### Crystals of two elements: density and mean nearest-neighbour distance

Listed below are 16 crystals of two elements with their density and mean nearest-neighbour distance. These are calculated values, obtained with PET-OMat-S+D3(BJ) in UPET.

| crystal | structure | density (g/cm³) | mean nearest-neighbour distance (Å) |
|---|---|---|---|
| K2Te | antifluorite | 2.59 | 3.50 |
| InBr | Cmcm | 5.15 | 3.03 |
| SrCl2 | Pnnm | 2.65 | 2.88 |
| CrI2 | Cmc2_1 | 5.32 | 2.73 |
| ZnTe | zinc blende | 5.68 | 2.64 |
| In2S3 | Cc | 4.29 | 2.47 |
| As2Se3 | P2_1/c | 5.26 | 2.44 |
| SiSe2 | Ibam | 3.80 | 2.30 |
| ScN | P6_3/mmc | 3.68 | 2.14 |
| ZrO2 | P4_2/nmc | 6.03 | 2.08 |
| HgO | C2/c | 10.60 | 2.07 |
| SnO2 | P6_222 | 3.67 | 1.95 |
| TaF5 | I4/m | 5.21 | 1.91 |
| SnC3 | P-6m2 | 4.14 | 1.87 |
| CCl4 | C2/c | 2.00 | 1.78 |
| SiO2 | P3_221 | 2.63 | 1.62 |

In the table, HgO has the highest density and CCl4 the lowest density, with values of 10.60 g/cm³ and 2.00 g/cm³ respectively. As far as this table shows, the mean nearest-neighbour distance gives no clear indication of the density. Although the mean nearest-neighbour distance of ZrO2 and that of HgO are almost equal, at 2.08 Å and 2.07 Å, their density differs clearly: 6.03 g/cm³ against 10.60 g/cm³.